### Computed density and elastic constant C12 for crystals of three elements

Table 1 lists the density and elastic constant C12 of 9 crystals of three elements, calculated at the rev-vdW-DF2 level with VASP.

```
crystal     structure  density (g/cm³)  C12 (GPa)
Zr2Se3S         P-3m1             5.09         23
TiSeS            P3m1             4.36         27
LaTeCl         P6_3mc             5.03         32
Ni2SeS           P4mm             5.59         41
GeSeS            P3m1             4.76         44
HfSeS             R3m             6.86         50
ScNiSb   half-Heusler             6.66         61
ScPdSb   half-Heusler             7.12         81
ScPtSb   half-Heusler             9.35         89
```

Crystals with a higher density tend to have a higher elastic constant C12 as well. For Zr2Se3S and GeSeS, the trend does not hold: the density is 5.09 g/cm³ for Zr2Se3S and 4.76 g/cm³ for GeSeS, whereas the elastic constant C12 is 23 GPa and 44 GPa, respectively, so the elastic constant C12 of Zr2Se3S is lower. Down the group, the elastic constant C12 increases monotonically (ScNiSb 61 GPa, ScPdSb 81 GPa, ScPtSb 89 GPa). Of all entries, ScPtSb has the highest elastic constant C12 (89 GPa) and Zr2Se3S the lowest (23 GPa). A mean elastic constant C12 of 77 GPa is found for the 3 crystals that contain antimony, and one of 36 GPa for all others.